Minimum direct gaps calculated for crystals that contain oxygen

The table gives the minimum direct gaps calculated for 6 crystals that contain oxygen. The calculations were performed with ABINIT 10.8.3 at the PBE+D2 level. Prior to these calculations, all structures were relaxed at the rev-vdW-DF2 level. No calculation is involved in the mean atomic mass, which is fixed by the formula of each compound.

\begin{tabular}{lrrr}
\hline
crystal & structure & minimum direct gap (eV) & mean atomic mass (u) \\
\hline
AgPO3 & R3m & 1.60 & 37.4 \\
InPO3 & R3m & 1.15 & 38.8 \\
Zn2GeO3 & P3m1 & 1.09 & 41.9 \\
MoO3 & Pnma & 2.64 & 36.0 \\
NaPO3 & R3m & 3.12 & 20.4 \\
LiPO3 & R3m & 3.38 & 17.2 \\
\hline
\end{tabular}

Among the crystals considered, LiPO3 has the largest minimum direct gap, at 3.38 eV, while the smallest minimum direct gap, 1.09 eV, is obtained for Zn2GeO3. Without exception, the order of the crystals in minimum direct gap is inverted with respect to their order in mean atomic mass.